The table below lists the surface energy and mean nearest-neighbour distance of 12 films with (110) faces, as they were calculated with PET-OMat-S in UPET.

```
crystal        crystal structure    film  surface energy (J/m²)  mean nearest-neighbour distance (Å)
NiSi2(110)              fluorite   5.7 Å                  1.236                                2.333
LuAlNiRe(110)              F-43m   8.9 Å                  0.887                                2.561
W(110)                       bcc  11.2 Å                  3.157                                2.698
KTlI2(110)                P4/mmm  12.2 Å                  0.087                                3.574
Cu(110)                      fcc   9.0 Å                  1.706                                2.495
GdC2(110)                 I4/mmm   5.2 Å                  0.595                                1.699
Al(110)                      fcc  17.0 Å                  0.924                                2.807
Ta2NbC3(110)              I4/mmm   9.0 Å                  1.159                                2.161
SnSe(110)              rock salt   6.4 Å                  0.457                                2.943
Th(110)                      fcc   5.3 Å                  1.135                                3.419
GaAs(110)            zinc blende  16.3 Å                  0.547                                2.478
ZnSe(110)            zinc blende   8.1 Å                  0.299                                2.431
```

No clear relation between the surface energy and the mean nearest-neighbour distance appeared in this table.